For 10 crystals that contain bromine the table gives maximum atomic spin moments. The numbers were calculated with HSE06, run in the unnamed code. The atoms sit where a prior PBEsol relaxation put them. The mean atomic mass column comes from the formula alone, not from the calculations.

```json
[
  {"crystal": "CaTiAsBr", "structure": "Pmm2", "max. spin moment of an atom (μB)": 1.56, "mean atomic mass (u)": 60.7},
  {"crystal": "CsVBr3", "structure": "P6_3/mmc", "max. spin moment of an atom (μB)": 2.55, "mean atomic mass (u)": 84.7},
  {"crystal": "TiBr2", "structure": "fluorite", "max. spin moment of an atom (μB)": 1.68, "mean atomic mass (u)": 69.2},
  {"crystal": "RbNaCuBr4", "structure": "I-4m2", "max. spin moment of an atom (μB)": 0.56, "mean atomic mass (u)": 70.2},
  {"crystal": "PrBi2BrO4", "structure": "P4/mmm", "max. spin moment of an atom (μB)": 1.83, "mean atomic mass (u)": 87.8},
  {"crystal": "CaMnAsBr", "structure": "Pmm2", "max. spin moment of an atom (μB)": 4.53, "mean atomic mass (u)": 62.5},
  {"crystal": "CaMnBiBr", "structure": "Pmm2", "max. spin moment of an atom (μB)": 4.57, "mean atomic mass (u)": 96.0},
  {"crystal": "RbKCuBr4", "structure": "I-4m2", "max. spin moment of an atom (μB)": 0.55, "mean atomic mass (u)": 72.5},
  {"crystal": "CsRbCuBr4", "structure": "I-4m2", "max. spin moment of an atom (μB)": 0.53, "mean atomic mass (u)": 85.9},
  {"crystal": "Ni2BrN", "structure": "P-6m2", "max. spin moment of an atom (μB)": 1.58, "mean atomic mass (u)": 52.8}
]
```

There is no clear pattern between mean atomic mass and maximum atomic spin moment across these crystals. Whether all of these crystals can be made is not something these calculations show. Some exist only on paper so far.